Maximum atomic spin moments of crystals of three elements

Listed here are 13 crystals of three elements with their maximum atomic spin moments, calculated at the r2SCAN+rVV10 level using VASP 6.6.1. The geometry of each crystal comes from a prior relaxation with PBE. The mean atomic mass follows directly from the formula and does not depend on the calculations.

```
crystal	structure	max. spin moment of an atom (μB)	mean atomic mass (u)
YMn2O4	R-3m	4.46	37.54
Fe3Ru3S8	R-3m	2.60	51.94
Ni2PdPt	I4/mmm	0.93	104.72
Ni2PdPt	R-3m	1.00	104.72
Mn2ZnNi	P4/mmm	3.82	58.49
TiCrN2	P3m1	2.67	31.97
FeCoB2	Amm2	1.56	34.10
BaFe4Sb12	Im-3	0.84	107.17
VHI	P6_3/mmc	2.61	59.62
Ru6SiGe	P4/mmm	1.03	88.39
Cr6GaBi	P-6m2	1.03	73.83
LuFe2B2	I4/mmm	1.87	61.66
Li2DyIn	Heusler	4.51	72.80
```

Of the crystals in the table, Li2DyIn has the largest maximum atomic spin moment (4.51 μB) and BaFe4Sb12 the smallest (0.84 μB). Crystals with a higher mean atomic mass mostly have a smaller maximum atomic spin moment. The tendency does not hold for Li2DyIn and FeCoB2. The mean atomic mass is 72.80 u for Li2DyIn and 34.10 u for FeCoB2, so it is higher for Li2DyIn, whereas the maximum atomic spin moment of Li2DyIn (4.51 μB) is larger than that of FeCoB2 (1.56 μB). The mean atomic mass does not separate Cr6GaBi and Li2DyIn (73.83 u against 72.80 u), but the maximum atomic spin moment does, at 1.03 μB and 4.51 μB.